The following table gives calculated values for 11 films with (100) faces that contain copper: the mean nearest-neighbour distance and surface energy, obtained with EAM in LAMMPS.

```
crystal       crystal structure    film  mean nearest-neighbour distance (Å)  surface energy (J/m²)
Ni2Cu3(100)                C2/m   7.2 Å                               2.4796                  2.809
Cu3Pt(100)                 P2/m   8.4 Å                               2.4408                  2.298
CoNiCu(100)                I4mm   4.9 Å                               2.4277                  1.984
Co2NiCu(100)             I4/mmm   6.9 Å                               2.4920                  1.885
NiCu2(100)                 Immm   5.0 Å                               2.4818                  1.814
CuAu(100)                  Pmmn   4.2 Å                               2.5347                  1.727
CoCu(100)                  C2/m  12.1 Å                               2.4965                  1.708
AlCu5(100)                 C2/m  12.7 Å                               2.5481                  1.302
AlCu(100)                  C2/m  13.9 Å                               2.4512                  1.193
Al5Cu(100)                 Cmmm   3.9 Å                               2.5527                  1.053
Al6Cu(100)                 C2/m  11.2 Å                               2.6188                  0.939
```

The surface energy mostly runs against the mean nearest-neighbour distance: crystals with a larger mean nearest-neighbour distance generally show a lower surface energy. Compare Co2NiCu(100) with AlCu(100): the mean nearest-neighbour distance is larger for Co2NiCu(100) (2.4920 Å) than for AlCu(100) (2.4512 Å), while the surface energy of Co2NiCu(100) (1.885 J/m²) is higher than that of AlCu(100) (1.193 J/m²). This is an exception to the tendency. The tendency is broken once more by Ni2Cu3(100) and CoNiCu(100). For Ni2Cu3(100) we find a mean nearest-neighbour distance of 2.4796 Å, and for CoNiCu(100) one of 2.4277 Å, so Ni2Cu3(100) has the larger mean nearest-neighbour distance. Its surface energy, however, is 2.809 J/m² and therefore higher than the 1.984 J/m² found for CoNiCu(100). With 2.6188 Å, the mean nearest-neighbour distance of Al6Cu(100) is the largest in the table. The mean nearest-neighbour distance of CoNiCu(100), 2.4277 Å, is the smallest. Compare Ni2Cu3(100) and NiCu2(100). With a mean nearest-neighbour distance of 2.4796 Å and 2.4818 Å, they are almost alike in this respect, yet the surface energy is 2.809 J/m² for Ni2Cu3(100) and 1.814 J/m² for NiCu2(100).